For 16 films that contain lead, the ionisation energy and minimum direct gap were calculated with r2SCAN, using the unnamed plane-wave code, and are collected in the table that follows.

```
crystal               crystal structure                     film  ionisation energy (eV)  minimum direct gap (eV)
PbO2(010)                             –   15 Å, O at the surface                   7.592                    0.476
SrPbCl4(11-20)                        –   8 Å, Pb at the surface                   6.565                    4.059
Ba6Sn3Pb3Se4O14(100)                  –   9 Å, Se at the surface                   6.462                    0.195
PbSO3(010)                       P2_1/m                   10.6 Å                   6.311                    3.490
Pb3O4(100)                         Pbam                   13.6 Å                   6.270                    1.831
Ti3Pb2O8(110)                      C2/m                   10.6 Å                   5.705                    2.961
PbSbS2Br(100)                      C2/m                   13.7 Å                   5.554                    1.219
SnPb3O6(11-20)                      R-3                    5.9 Å                   5.263                    1.574
Hg2Pb3Te5(11-20)                      –  11 Å, Hg at the surface                   5.015                    0.867
SnPbTeS(11-20)                      R3m                    4.4 Å                   4.820                    1.628
Ge2Pb3Te5(11-20)                      –  11 Å, Ge at the surface                   4.761                    0.152
CaPbH4(100)                      Pmn2_1                    7.2 Å                   4.737                    2.009
Pb3Se2S(010)                       Immm                   12.1 Å                   4.633                    1.479
MgSn2Pb2Se5(010)                   Imm2                   12.0 Å                   4.378                    1.208
Pb2TeSe(001)                       C2/m                   14.5 Å                   4.243                    0.829
BaSr2PbO4(11-20)                      –   8 Å, Pb at the surface                   4.143                    3.364
```

In this table, the minimum direct gap and the ionisation energy show no clear relation to each other. Of the crystals in the table, PbO2(010) has the highest ionisation energy, at 7.592 eV, and BaSr2PbO4(11-20) the lowest, at 4.143 eV. If we separate the 7 crystals that contain oxygen from the rest, we find a mean ionisation energy of 5.964 eV for them and of 4.967 eV for the others.